### Band gap and surface energy of films with (110) faces that contain arsenic

The table lists band gap and surface energy for 7 films with (110) faces that contain arsenic, calculated with LDA in GPAW.

\begin{tabular}{lrrrr}
\hline
crystal & crystal structure & film & band gap (eV) & surface energy (J/m²) \\
\hline
InAs(110) & zinc blende & 8.5 Å & 0.79 & 0.637 \\
AlAs(110) & zinc blende & 4.0 Å & 1.87 & 0.754 \\
ZnGeAs2(110) & I-42d & 7.9 Å & 0.30 & 0.808 \\
GaAs(110) & Pa-3 & 9.7 Å & 0.34 & 0.834 \\
NbAs2(110) & C2/m & 9.3 Å & 0.00 & 1.648 \\
WAs(110) & I4\_1md & 3.5 Å & 0.00 & 1.740 \\
NbAs(110) & I4\_1md & 4.8 Å & 0.00 & 1.958 \\
\hline
\end{tabular}

NbAs(110) has the highest surface energy, 1.958 J/m². InAs(110) has the lowest, 0.637 J/m². As a rule, the surface energy is lower in crystals whose band gap is larger. Compare AlAs(110) and InAs(110): band gap is 1.87 eV and 0.79 eV, surface energy is 0.754 J/m² and 0.637 J/m². So AlAs(110) has the larger band gap but the higher surface energy.